We calculate the band gaps of 7 crystals of space group Pm with RPBE, using GPAW 26.7.0, and collect the values in the table below. All calculations use structures relaxed beforehand with rev-vdW-DF2. The calculations do not produce the mean atomic mass. It comes directly from the chemical formula.

| crystal | mean atomic mass (u) | band gap (eV) |
|---|---|---|
| WSiAs2O8 | 41 | 2.1 |
| SiAs2TeO8 | 36 | 1.6 |
| MoSiAs2O8 | 33 | 1.6 |
| Ge4TeSeS2 | 70 | 0.6 |
| GeBiSbTe4 | 131 | 0.3 |
| GeSnTeSe | 99 | 0.3 |
| NbFeTe4 | 110 | 0.0 |

The band gap ranges from 0.0 eV for NbFeTe4 to 2.1 eV for WSiAs2O8. The table shows a tendency for the band gap to decrease as the mean atomic mass increases.

The tendency does not hold between WSiAs2O8 and MoSiAs2O8: the mean atomic mass is 41 u for WSiAs2O8 and 33 u for MoSiAs2O8, but the band gap is 2.1 eV for WSiAs2O8 and 1.6 eV for MoSiAs2O8, so WSiAs2O8 has the larger band gap. For the 3 crystals that contain oxygen, the mean band gap comes to 1.8 eV. The remaining crystals average 0.3 eV. RPBE tends to underestimate band gaps relative to measurement.